Crystals that contain selenium, calculated electronic permittivities

For 11 crystals that contain selenium, the electronic permittivities were computed at the PBE+D3(BJ) level in VASP 6.6.1 and are listed here. The mean atomic mass needed no calculation beyond the formula.

```
crystal             electronic relative permittivity  mean atomic mass (u)
Al4Se3S (P3m1)                                   6.6                 47.11
W2Se3S (Cm)                                     12.9                106.11
WSe2 (R3m)                                      13.2                113.93
BeSe (zinc blende)                               6.1                 43.99
SiSeS (Ima2)                                     4.9                 46.37
Al2SeS (P-3m1)                                   6.4                 41.25
WTeSe (P6_3mc)                                  15.1                130.14
W2Se3S (Pmn2_1)                                 12.7                106.11
Ga4SeS3 (P3m1)                                   6.8                 56.76
SeS2 (C2)                                        8.7                 47.70
WMoSeS3 (Cm)                                    12.8                 75.82
```

On the whole, the mean atomic mass tended to be higher where the electronic permittivity was higher. The trend did not hold for Al2SeS and SiSeS: Al2SeS had the higher electronic permittivity (6.4, against 4.9 for SiSeS), but its mean atomic mass, 41.25 u, was lower than that of SiSeS, 46.37 u. The mean electronic permittivity was 13.3 among the 5 crystals that contain tungsten and 6.6 among the rest. Of the crystals in the table, WTeSe had the highest electronic permittivity (15.1) and SiSeS the lowest electronic permittivity (4.9).